Here we collect 13 sheets that contain sulfur and list their energy above the bulk, layer spacing and mean nearest-neighbour distance. All values were calculated with MACE-MPA-0+D3(BJ), using MACE.

| crystal | form | energy above the bulk (J/m²) | layer spacing (Å) | mean nearest-neighbour distance (Å) |
|---|---|---|---|---|
| SiS2 | 2 layers | 0.276 | 6.3192 | 2.14 |
| TiS5 | 3 layers | 0.371 | 6.5547 | 2.25 |
| WS2 | 3 layers | 0.491 | 6.0851 | 2.41 |
| VReTeS3 | 2 layers | 0.572 | 6.2834 | 2.41 |
| GaInS2 | 4 layers | 0.366 | 8.0011 | 2.45 |
| NbSeSBr2 | 2 layers | 0.358 | 6.3383 | 2.46 |
| ZrPbS2F2 | 3 layers | 1.130 | 7.5139 | 2.51 |
| HfS2 | 5 layers | 0.375 | 5.7537 | 2.54 |
| Hf2SeS3 | 2 layers | 0.412 | 5.7772 | 2.55 |
| SrBiS2F | 2 layers | 0.804 | 13.9036 | 2.56 |
| SnS2 | 5 layers | 0.379 | 5.7165 | 2.58 |
| Sn2SeS3 | 3 layers | 0.362 | 5.7495 | 2.60 |
| Bi4Se3S3 | 2 layers | 0.337 | 9.3821 | 2.82 |

Of all the crystals listed, SrBiS2F has the largest layer spacing (13.9036 Å) and SnS2 the smallest (5.7165 Å). For this set of crystals, mean nearest-neighbour distance and layer spacing appear to be unrelated.